Here you find 8 point defects in crystals that contain silicon. For each of them, the substitution energy, density of states near the Fermi level and change in volume per atom were calculated with PBEsol in VASP, and the table shows the results.

```
crystal   crystal structure                                                               defect  substitution energy (eV)  DOS within 0.4 eV of the Fermi level (states/eV per atom)  change in volume (%)
La3Si2               P4/mbm                                           As-doped, cell of 30 atoms                    −1.302                                                        1.0                 −0.12
Si4SnC                 P3m1  N-doped, −1.6% biaxial strain in the (0001) plane, cell of 24 atoms                    −0.800                                                        0.3                 −0.69
FePdSi4                R-3m                                           Ni-doped, cell of 24 atoms                    −0.333                                                        0.5                 −2.68
TiSi                   Cmmm                                           Zr-doped, cell of 32 atoms                     0.176                                                        0.6                  1.62
PdPtSi                I-4m2    Ni-doped, +3% biaxial strain in the (001) plane, cell of 24 atoms                     0.883                                                        0.4                 −0.64
Zr3TiSi4                 Pm                                           Al-doped, cell of 32 atoms                     0.950                                                        0.4                  0.74
CoNiSi4                R-3m                                           Ru-doped, cell of 24 atoms                     0.972                                                        0.2                  2.55
RuSi              CsCl type                                           As-doped, cell of 32 atoms                     1.666                                                        0.2                  0.80
```

In most cases, the crystals whose substitution energy is higher are those whose density of states near the Fermi level is lower. One exception is Zr-doped TiSi, whose substitution energy of 0.176 eV is higher than the −0.800 eV of N-doped Si4SnC, whilst its density of states near the Fermi level, 0.6 states/eV per atom, is higher than 0.3 states/eV per atom. The defects are neutral, and their energies are given for atoms exchanged with the pure elements.